For 13 tellurium vacancies we have calculated the density of states near the Fermi level and defect formation energy with rev-vdW-DF2, using VASP 6.6.1, and the results are collected in the following table.

```json
[
  {"crystal": "VFeTe4", "crystal structure": "P-6m2", "defect": "Te vacancy (next to 3 Fe), cell of 23 atoms", "DOS within 0.4 eV of the Fermi level (states/eV per atom)": 0.78, "defect formation energy (eV)": 0.8},
  {"crystal": "TiTe2", "crystal structure": "CdI2 type", "defect": "Te vacancy, cell of 26 atoms", "DOS within 0.4 eV of the Fermi level (states/eV per atom)": 0.65, "defect formation energy (eV)": 2.3},
  {"crystal": "CrTe2", "crystal structure": "P-3m1", "defect": "Te vacancy, cell of 26 atoms", "DOS within 0.4 eV of the Fermi level (states/eV per atom)": 0.57, "defect formation energy (eV)": 1.7},
  {"crystal": "NiPtTe2", "crystal structure": "R3m", "defect": "Te vacancy (next to 3 Ni), +1.5% biaxial strain in the (0001) plane, cell of 27 atoms", "DOS within 0.4 eV of the Fermi level (states/eV per atom)": 0.54, "defect formation energy (eV)": 2.0},
  {"crystal": "PtTe", "crystal structure": "R-3m", "defect": "Te vacancy, cell of 27 atoms", "DOS within 0.4 eV of the Fermi level (states/eV per atom)": 0.50, "defect formation energy (eV)": 1.8},
  {"crystal": "PtTeSe", "crystal structure": "P3m1", "defect": "Te vacancy, cell of 26 atoms", "DOS within 0.4 eV of the Fermi level (states/eV per atom)": 0.43, "defect formation energy (eV)": 2.3},
  {"crystal": "HfTe2", "crystal structure": "CdI2 type", "defect": "Te vacancy, cell of 26 atoms", "DOS within 0.4 eV of the Fermi level (states/eV per atom)": 0.42, "defect formation energy (eV)": 1.7},
  {"crystal": "NbW3Te8", "crystal structure": "Pm", "defect": "Te vacancy (site 3 of 8), cell of 23 atoms", "DOS within 0.4 eV of the Fermi level (states/eV per atom)": 0.42, "defect formation energy (eV)": 2.8},
  {"crystal": "CrMoTe4", "crystal structure": "P-6m2", "defect": "Te vacancy (next to 3 Cr), cell of 23 atoms", "DOS within 0.4 eV of the Fermi level (states/eV per atom)": 0.34, "defect formation energy (eV)": 0.6},
  {"crystal": "Sc2GaAuTe5", "crystal structure": "P3m1", "defect": "Te vacancy (site 3 of 5), cell of 35 atoms", "DOS within 0.4 eV of the Fermi level (states/eV per atom)": 0.34, "defect formation energy (eV)": 1.6},
  {"crystal": "GaGe2SbTe5", "crystal structure": "P3m1", "defect": "Te vacancy (next to 6 Ge), cell of 35 atoms", "DOS within 0.4 eV of the Fermi level (states/eV per atom)": 0.34, "defect formation energy (eV)": 1.4},
  {"crystal": "ZrPbTe3", "crystal structure": "R3m", "defect": "Te vacancy (site 3 of 3), cell of 34 atoms", "DOS within 0.4 eV of the Fermi level (states/eV per atom)": 0.34, "defect formation energy (eV)": 0.9},
  {"crystal": "NbMoTe4", "crystal structure": "P-6m2", "defect": "Te vacancy (next to 3 Nb), cell of 23 atoms", "DOS within 0.4 eV of the Fermi level (states/eV per atom)": 0.29, "defect formation energy (eV)": 2.1}
]
```

The defect formation energy spans a range from 0.6 eV for the Te vacancy in CrMoTe4 up to 2.8 eV for the Te vacancy in NbW3Te8. For the crystals at hand, the defect formation energy does not follow the density of states near the Fermi level in any recognisable way.

The energies below are for neutral defects, with the pure elements serving as the source and sink of atoms.